For 11 crystals that contain iodine, we calculated the mean nearest-neighbour distances with PET-MAD-S 1.6, using UPET 0.3.1, and the results are collected in the table below. No calculation is needed for the mean atomic mass, which follows from the formula of each crystal.

\begin{tabular}{lrr}
\hline
crystal & mean atomic mass (u) & mean nearest-neighbour distance (Å) \\
\hline
Hg2AsI (R-3m) & 151 & 2.92 \\
CsSnI2Br (P4/mmm) & 117 & 3.26 \\
Rb2CdI4 (I4/mmm) & 113 & 3.16 \\
Ba2SI2 (Ibam) & 112 & 3.20 \\
K2SnI6 (Fm-3m) & 106 & 3.14 \\
Zn2AsI (P3m1) & 83 & 2.48 \\
LiI (rock salt) & 67 & 2.99 \\
K6I3N (Fm-3m) & 63 & 3.03 \\
Al4Se2SI (Cm) & 53 & 2.46 \\
ScV2IN2 (P-6m2) & 50 & 2.15 \\
Na2IF (R-3m) & 48 & 2.70 \\
\hline
\end{tabular}

The largest mean nearest-neighbour distance in the table belongs to CsSnI2Br (3.26 Å), and the smallest belongs to ScV2IN2 (2.15 Å). The mean atomic mass and the mean nearest-neighbour distance largely move together, so a higher mean atomic mass mostly comes with a larger mean nearest-neighbour distance. An exception is Hg2AsI: its mean atomic mass is higher than that of Ba2SI2 (151 u against 112 u), yet its mean nearest-neighbour distance is smaller (2.92 Å against 3.20 Å).